Every value in the table below is a calculated one: UPET 0.3.1 was used with PET-OMAD-S to obtain the lattice parameter c, volume per atom and entropy at 298 K of 9 crystals of space group C2.

| crystal | c (Å) | volume per atom (Å³) | entropy at 298 K (J/(K·mol of atoms)) |
|---|---|---|---|
| Ta4AsP3 | 4.724 | 15.9 | 26.64 |
| ScInSi2O7 | 4.706 | 11.8 | 16.27 |
| TeSe5 | 7.114 | 25.3 | 41.11 |
| TeSe | 7.338 | 27.8 | 43.62 |
| YScSi2O7 | 4.687 | 12.1 | 16.18 |
| Ta3NbP4 | 4.687 | 15.5 | 24.58 |
| LaYNb2O8 | 5.128 | 13.0 | 20.67 |
| TaNb3P4 | 4.695 | 15.5 | 23.41 |
| Ta4As3P | 4.810 | 16.7 | 29.54 |

Of all the crystals in the table, TeSe has the highest entropy at 298 K, at 43.62 J/(K·mol of atoms), and YScSi2O7 the lowest entropy at 298 K, at 16.18 J/(K·mol of atoms). If you sort the table by volume per atom, you will find that a larger volume per atom generally means a higher entropy at 298 K.

Look at YScSi2O7 and ScInSi2O7 to see that the rule is not strict: YScSi2O7 has a larger volume per atom (12.1 Å³ against 11.8 Å³), but a lower entropy at 298 K (16.18 J/(K·mol of atoms) against 16.27 J/(K·mol of atoms)). It helps to split the table in two. Of the crystals, 3 contain oxygen, and their mean entropy at 298 K is 17.71 J/(K·mol of atoms), whereas the other crystals have a mean of 31.48 J/(K·mol of atoms).